### Formation energy and density for a set of crystals that contain tantalum

The table lists formation energy and density for 16 crystals that contain tantalum, calculated with PBEsol in VASP.

```
crystal	formation energy (eV/atom)	density (g/cm³)
TaVO5 (I4mm)	-2.449	4.357
TaNbAl2O8 (Cm)	-2.992	5.357
Li2TaPO6 (R3)	-2.442	6.020
TaSbO5 (Amm2)	-2.106	6.574
RbLaTa2O7 (P4/mmm)	-3.023	6.912
Ba2LaTaCu2O8 (P4/mmm)	-2.506	7.576
TaCrO4 (I4_1md)	-2.547	7.639
Li2Ta3MnO8 (R3m)	-2.365	7.761
TaW2Si6 (C2/m)	-0.470	9.653
TaGa3 (I4/mmm)	-0.225	10.519
TiTaMo2 (P4/mmm)	-0.111	11.021
Hf2TaNbGe4 (Pmmm)	-0.354	11.084
Ta3Nb4N7 (C2/m)	-1.172	11.420
TaNbWC3 (I4mm)	-0.376	12.732
Ta4VC5 (Immm)	-0.616	13.082
Hf2TaN3 (Cm)	-1.488	14.213
```

- Of all entries, Hf2TaN3 reaches the highest density, 14.213 g/cm³, while TaVO5 has the lowest density, 4.357 g/cm³.
- Sorting by density roughly sorts by formation energy as well, with higher formation energies mostly among crystals of higher density.
- An exception: Hf2TaN3 has a higher density than TaGa3 (14.213 g/cm³ against 10.519 g/cm³), yet its formation energy is lower (-1.488 eV/atom against -0.225 eV/atom).
- Mean density: 6.524 g/cm³ for the 8 crystals that contain oxygen, 11.716 g/cm³ for the remaining ones.